## Calculated lattice parameter c, lattice parameter b and isotopically pure lattice thermal conductivity at 300 K of crystals of space group P2_1/c

This table contains 6 crystals of space group P2_1/c and their lattice parameter c, lattice parameter b and isotopically pure lattice thermal conductivity at 300 K, each calculated with r2SCAN in the unnamed plane-wave code.

<table>
<tr><th>crystal</th><th>c (Å)</th><th>b (Å)</th><th>lattice thermal conductivity at 300 K, single isotopes (W/(m K))</th></tr>
<tr><td>TiO2</td><td>5.0403</td><td>4.866</td><td>9.87</td></tr>
<tr><td>HfO2</td><td>5.2953</td><td>5.181</td><td>12.50</td></tr>
<tr><td>ZrO2</td><td>5.3316</td><td>5.225</td><td>10.53</td></tr>
<tr><td>CoAs2</td><td>5.9359</td><td>5.848</td><td>27.58</td></tr>
<tr><td>RhAs2</td><td>6.1778</td><td>6.105</td><td>28.27</td></tr>
<tr><td>IrAs2</td><td>6.1887</td><td>6.097</td><td>29.56</td></tr>
</table>

The highest isotopically pure lattice thermal conductivity at 300 K in the table belongs to IrAs2, at 29.56 W/(m K). The lowest isotopically pure lattice thermal conductivity at 300 K belongs to TiO2, at 9.87 W/(m K). In most cases, a larger lattice parameter c goes with a higher isotopically pure lattice thermal conductivity at 300 K. The tendency does not hold for ZrO2 and HfO2. The lattice parameter c of ZrO2 is larger, 5.3316 Å against 5.2953 Å, but its isotopically pure lattice thermal conductivity at 300 K, 10.53 W/(m K), is lower than that of HfO2, 12.50 W/(m K). Moving down the group in the series TiO2 9.87 W/(m K), ZrO2 10.53 W/(m K), HfO2 12.50 W/(m K), the isotopically pure lattice thermal conductivity at 300 K grows at each step.